## Density and mean nearest-neighbour distance for crystals of space group Cm

Included here are 18 crystals of space group Cm, each with its density and mean nearest-neighbour distance. The calculations were carried out in VASP 6.6.1 at the r2SCAN level.

```
crystal	density (g/cm³)	mean nearest-neighbour distance (Å)
Si11C	2.435	2.2059
Ca4IBr7	3.431	2.9145
Mg2ZnCdSeS3	3.581	2.4195
Sr4IBr7	3.643	3.0706
Ga2InP3	4.386	2.3855
SiGe2Sn	4.893	2.4637
MgZn4O5	5.127	1.9680
B2SbN	5.146	1.6947
AlInBSb3	5.315	2.4574
InBAs2	5.516	2.2458
In4CdSb4Se	5.536	2.7761
GaInAsN	5.977	2.1533
SiGePb	6.286	2.4934
Lu2SiGeO7	6.466	1.7718
Hf2WMoO10	6.984	1.8834
InAg2	9.608	2.9160
Ta4VCN4	13.263	2.1742
NbW2Mo2	13.393	2.7290
```

The largest mean nearest-neighbour distance in the table belongs to Sr4IBr7 (3.0706 Å), and the smallest to B2SbN (1.6947 Å). No consistent link between density and mean nearest-neighbour distance is apparent in these data. Mg2ZnCdSeS3 and Sr4IBr7 have nearly the same density (3.581 g/cm³ and 3.643 g/cm³) but clearly different values of mean nearest-neighbour distance (2.4195 Å and 3.0706 Å).